Table: distance to the site's neighbours and change in volume per atom for point defects in crystals that contain cadmium

The table below lists the distance to the site's neighbours and change in volume per atom of 8 point defects in crystals that contain cadmium, all calculated with PET-OMat-S in UPET.

```
crystal	crystal structure	defect	mean distance to neighbours (Å)	change in volume (%)
MgZn2CdO4	R3m	Bi-doped, cell of 32 atoms	2.2565	1.50
Zn3CdTe2Se2	Pm	Ga-doped, cell of 32 atoms	2.6405	0.72
CdS	zinc blende	I-doped, cell of 32 atoms	3.0045	2.80
CdTe	wurtzite	5.56% Bi, −3% biaxial strain in the (0001) plane	2.8191	0.29
ZnCdSeS	P3m1	11.1% Sb	2.7431	0.80
Mg3Cd3Te5Se	P3m1	Al-doped, cell of 36 atoms	2.6888	-0.06
BeCd3S4	P-43m	Se-doped, cell of 32 atoms	2.2993	0.93
RbCdF3	cubic perovskite	In-doped, cell of 35 atoms	2.1286	-0.01
```

In this table the distance to the site's neighbours and the change in volume per atom do not seem to be related in any clear way. The distance to the site's neighbours ranges from 2.1286 Å for In-doped RbCdF3 up to 3.0045 Å for I-doped CdS.